## Density of states near the Fermi level and defect formation energy across a set of point defects in crystals that contain zirconium

The table lists density of states near the Fermi level and defect formation energy for 9 point defects in crystals that contain zirconium. All values were calculated with PBEsol in VASP.

```
crystal,crystal structure,defect,DOS within 0.4 eV of the Fermi level (states/eV per atom),defect formation energy (eV)
Zr2SiC,Pmc2_1,"Si vacancy, cell of 31 atoms",0.40,1.6
Zr3HfN4,C2/m,"Hf vacancy, cell of 31 atoms",0.27,3.2
Zr2CuSe4,spinel,"Cu-on-Se antisite, cell of 28 atoms",0.43,3.9
ZrHfCN,P3m1,"Hf vacancy, cell of 35 atoms",0.32,6.8
ZrNbC2,R-3m,"Nb vacancy, cell of 27 atoms",0.28,7.0
ZrWCS,P-6m2,"S vacancy (next to 6 W), cell of 31 atoms",0.38,1.3
Zr3W2Si3,P6_3/mcm,"W-on-Zr antisite, cell of 32 atoms",0.58,1.8
Zr2TaC3,P-3m1,"C vacancy (next to 3 Ta and 3 Zr), cell of 23 atoms",0.26,1.1
ZrHf2MoPb2,Immm,"Zr-on-Pb antisite, cell of 36 atoms",0.69,1.5
```

The defect formation energy does not follow the density of states near the Fermi level in any clear way here. The density of states near the Fermi level ranges from 0.26 states/eV per atom for the C vacancy in Zr2TaC3 to 0.69 states/eV per atom for the Zr-on-Pb antisite in ZrHf2MoPb2. Averaged over the 5 crystals that contain carbon, the density of states near the Fermi level is 0.33 states/eV per atom. Averaged over the others, it is 0.49 states/eV per atom.

The defects are neutral. Their energies refer to atoms exchanged with the pure elements.